The band gap and electron affinity of single layers that contain sulfur

For 7 single layers that contain sulfur, we collect here the band gap and electron affinity as calculated with LAK using VASP. The crystal structures had been relaxed beforehand with LDA.

\begin{tabular}{lrr}
\hline
crystal & band gap (eV) & electron affinity (eV) \\
\hline
ZrHf4S10 & 1.68 & 5.06 \\
SnSeS & 1.56 & 4.90 \\
Zr2PtSnS8 & 1.44 & 5.28 \\
HfSeS & 1.28 & 4.85 \\
ZrSeS & 1.10 & 5.08 \\
GeS & 0.84 & 4.15 \\
GeSeS & 0.46 & 5.42 \\
\hline
\end{tabular}

The largest electron affinity in the table belongs to GeSeS (5.42 eV), and the smallest to GeS (4.15 eV). No obvious connection between the band gap and the electron affinity emerges from these values.